### Computed minimum optical phonon frequency, mean nearest-neighbour distance and maximum zone-centre phonon frequency without LO shift for a set of crystals of space group Imm2

The table lists the minimum optical phonon frequency, mean nearest-neighbour distance and maximum zone-centre phonon frequency without LO shift of 8 crystals of space group Imm2. All values were calculated with PET-OMat-S in UPET 0.3.1.

```
crystal     min. optical phonon at Γ (cm⁻¹)  mean nearest-neighbour distance (Å)  max. phonon at Γ, no LO shift (cm⁻¹)
Cu2GeSe3                                 52                                 2.42                                   252
VNiPt                                   140                                 2.60                                   240
ZrHf3N4                                 123                                 2.27                                   630
NaCdAu2Ge2                               35                                 2.75                                   180
Bi3N5                                    67                                 2.24                                   557
Si5GeC4                                 127                                 1.95                                   796
NbCd2C2                                 -44                                 2.21                                   659
GaIn4P5                                  56                                 2.50                                   338
```

The minimum optical phonon frequency ranges from -44 cm⁻¹ for NbCd2C2 to 140 cm⁻¹ for VNiPt. Within this table, the minimum optical phonon frequency and the maximum zone-centre phonon frequency without LO shift show no evident correlation.

The table lists imaginary phonon frequencies as negative numbers. Any such value indicates that the structure is not stable as it stands.